### Computed volume per atom and density for a set of crystals of three elements

The table lists 20 crystals of three elements with their volume per atom and density, calculated with PET-OMat-S in UPET. The column of mean atomic mass was obtained from the formula alone.

| crystal | volume per atom (Å³) | density (g/cm³) | mean atomic mass (u) |
|---|---|---|---|
| CaAl2O4 (P2_1/m) | 10.652 | 3.5 | 22.6 |
| Sc5InN6 (C2/m) | 11.772 | 5.0 | 35.3 |
| NbCr3C4 (C2/m) | 9.403 | 6.6 | 37.1 |
| VMo2N3 (P-6m2) | 9.617 | 8.2 | 47.5 |
| Nb4AlC3 (P6_3/mmc) | 13.153 | 6.9 | 54.3 |
| Co2SiGe (P2_1) | 11.669 | 7.8 | 54.6 |
| HfMoO4 (P2_1) | 11.498 | 8.1 | 56.4 |
| HfCoO3 (R-3) | 11.717 | 8.1 | 57.1 |
| ScTaC2 (P6_3/mmc) | 11.830 | 8.8 | 62.5 |
| MgZn2Se3 (Imm2) | 24.715 | 4.4 | 65.3 |
| Zn3HgS4 (P3m1) | 21.764 | 5.0 | 65.6 |
| TiCo4W (Pmma) | 12.097 | 10.7 | 77.9 |
| Hf3VB4 (Pm) | 12.028 | 10.9 | 78.7 |
| Ca2ZnTe3 (P6_322) | 30.543 | 4.8 | 88.1 |
| In5As4P (I-4m2) | 29.003 | 5.2 | 90.5 |
| Hf4Co7Ge6 (Im-3m) | 14.179 | 10.8 | 91.9 |
| HoRu2Ge2 (I4/mmm) | 17.815 | 9.6 | 102.5 |
| FePd2Pt (Heusler) | 15.011 | 12.8 | 115.9 |
| In2GeTe4 (I-4m2) | 31.597 | 6.1 | 116.1 |
| AgIrW2 (Pmm2) | 15.699 | 17.7 | 166.9 |

Of all entries, the volume per atom is largest for In2GeTe4, at 31.597 Å³, and smallest for NbCr3C4, at 9.403 Å³. As a rule, the volume per atom rises with the mean atomic mass in this table. Hf4Co7Ge6 and MgZn2Se3 run against this. Hf4Co7Ge6 has the higher mean atomic mass (91.9 u against 65.3 u), but its volume per atom, 14.179 Å³, is smaller than the 24.715 Å³ of MgZn2Se3. Mean volume per atom: 25.674 Å³ for the 3 crystals that contain zinc, 14.632 Å³ for all others. In5As4P and Hf4Co7Ge6 have nearly the same mean atomic mass (90.5 u and 91.9 u) but clearly different volumes per atom (29.003 Å³ and 14.179 Å³).